The table lists the estimated Vickers hardness, elastic constant C11 and Debye temperature of 9 crystals that contain antimony, calculated with SevenNet-0 in SevenNet.

| crystal | structure | estimated Vickers hardness (GPa) | C11 (GPa) | elastic Debye temperature (K) |
|---|---|---|---|---|
| InSb | zinc blende | 2 | 50.72 | 155.1 |
| Al2In4Sb5As | P3m1 | 2 | 55.98 | 167.6 |
| In7Sb2P5 | R3m | 2 | 67.90 | 194.1 |
| GaAlSb2 | R3m | 3 | 68.96 | 203.5 |
| AlGaSbAs | R3m | 3 | 75.45 | 234.9 |
| Ga3SbAs2 | P3m1 | 3 | 75.85 | 214.8 |
| Al2In2SbAs3 | R3m | 3 | 76.99 | 227.1 |
| Ga7Sb2P5 | R3m | 4 | 93.00 | 264.4 |
| Al4SbAs2P | P3m1 | 4 | 102.92 | 315.1 |

- Of all entries, Al4SbAs2P reaches the highest elastic constant C11 (102.92 GPa), while InSb stays at the lowest (50.72 GPa).
- Crystals with a higher elastic constant C11 mostly have a higher Debye temperature as well.
- Ga3SbAs2 breaks the pattern relative to AlGaSbAs. Its elastic constant C11 is higher (75.85 GPa against 75.45 GPa), and still its Debye temperature is lower (214.8 K against 234.9 K).